The rows hold 12 crystals of four elements. Their minimum direct gaps are calculated values, obtained with r2SCAN in VASP. The geometries come from an earlier relaxation with PBE. The mean atomic masses need no calculation. The formulas fix them.

```
crystal     structure  mean atomic mass (u)  minimum direct gap (eV)
CsRbHfCl6       F-43m                 67.73                      4.7
KLaZr2O6        Fm-3m                 45.64                      3.0
Ba3ZrSn2O9       Cmmm                 58.98                      2.8
BaHfAl2O6         R32                 46.58                      3.7
Tl6BiSbO6          Cm                118.07                      1.8
Li2HIO           Pnma                 31.56                      5.0
Rb2ZrWCl6       P-3m1                 65.87                      0.5
LiLaTi2O6       I-42m                 33.76                      2.5
Rb3K3Ag2O2       P4mm                 62.14                      0.3
Mg2Se3C2O3         C2                 35.75                      2.6
K3NaCr2O8       P-3m1                 26.59                      3.1
LiNiClO6         P312                 21.90                      1.6
```

No clear link between minimum direct gap and mean atomic mass appears here.